The effective electron mass and effective hole mass in this table belong to 8 crystals that contain magnesium and result from calculations with SCAN in VASP.

| crystal | structure | electron mass (mₑ) | hole mass (mₑ) |
|---|---|---|---|
| BaMgC4 | Cmmm | 0.54 | 1.33 |
| SrMgC4 | Cmmm | 0.50 | 1.36 |
| CaMgC4 | Cmmm | 0.47 | 1.40 |
| Mg4SiGeO8 | F-43m | 0.38 | 2.09 |
| MgS | wurtzite | 0.28 | 0.71 |
| Mg6Sb3As | R-3m | 0.26 | 0.36 |
| Mg4Te3Se | P3m1 | 0.23 | 0.56 |
| Mg2BeCd2HgSe6 | Pm | 0.15 | 0.36 |

The effective electron mass is largest for BaMgC4, at 0.54 mₑ, and smallest for Mg2BeCd2HgSe6, at 0.15 mₑ. As the effective electron mass rises, the effective hole mass tends to rise too. BaMgC4 does not fit this tendency: its effective electron mass is larger than that of Mg4SiGeO8 (0.54 mₑ against 0.38 mₑ), yet its effective hole mass is smaller, 1.33 mₑ against 2.09 mₑ. The mean effective electron mass is 0.50 mₑ for the 3 crystals that contain carbon and 0.26 mₑ for the rest. Down one group, the effective electron mass rises steadily: CaMgC4 0.47 mₑ, SrMgC4 0.50 mₑ, BaMgC4 0.54 mₑ.